For 8 crystals of space group Ama2, the mean nearest-neighbour distance and formation energy given here were computed at the PBE level using the unnamed code.

```
crystal    mean nearest-neighbour distance (Å)  formation energy (eV/atom)
HfMnZn                                   2.525                       −0.15
CsCuAuI3                                 2.928                       −0.65
CsCuAuCl3                                2.548                       −0.87
Mn2NiSn                                  2.509                        0.03
CsLiAuCl3                                2.538                       −1.33
Fe2NiSn                                  2.492                        0.00
CsCuAuBr3                                2.691                       −0.77
MnZnW                                    2.404                        0.18
```

There is a general tendency for the formation energy to decrease as the mean nearest-neighbour distance increases, with some departures from it. CsCuAuI3 and CsLiAuCl3 run counter to this tendency. CsCuAuI3 has the larger mean nearest-neighbour distance of the two, 2.928 Å against 2.538 Å, but a higher formation energy, −0.65 eV/atom against −1.33 eV/atom. HfMnZn and CsLiAuCl3 have nearly the same mean nearest-neighbour distance (2.525 Å and 2.538 Å) but clearly different formation energies (−0.15 eV/atom and −1.33 eV/atom).